**Net spin moment per atom, volume per atom and formation energy of crystals that contain europium**

For 14 crystals that contain europium I computed the net spin moment per atom, volume per atom and formation energy with PBE+U in VASP, and the results are collected in the table below.

| crystal | net moment per atom (μB) | volume per atom (Å³) | formation energy (eV/atom) |
|---|---|---|---|
| SrEu2Ge3O9 (C2/c) | 0.933 | 16.59 | -2.71 |
| EuLuCuS3 (Cmcm) | 1.167 | 21.08 | -1.93 |
| Eu2LuNi7C2 (P6_3/mmc) | 1.183 | 13.63 | -0.15 |
| EuTiGe3O9 (P-6c2) | 0.500 | 14.63 | -2.60 |
| KEuCr4As4 (P4/mmm) | 0.281 | 21.57 | -0.34 |
| EuPd4Bi12 (Im-3) | 0.418 | 29.60 | -0.26 |
| EuGeS3 (P-1) | 1.400 | 26.53 | -1.37 |
| NaEu4B3N6 (Im-3m) | 2.000 | 15.38 | -1.20 |
| Eu3Pd13B2 (P6/mmm) | 1.150 | 17.65 | -0.48 |
| EuPt2C (P6_222) | 1.749 | 17.14 | -0.30 |
| KEuFe4As4 (P4/mmm) | 0.699 | 19.56 | -0.42 |
| Eu2Mn2RuGe5 (Ibam) | 0.901 | 18.96 | -0.33 |
| EuIn4Au (Cmcm) | 1.180 | 26.16 | -0.39 |
| EuPd2Bi2 (P4/nmm) | 0.000 | 26.02 | -0.58 |

The volume per atom does not follow the formation energy in any clear way in this set.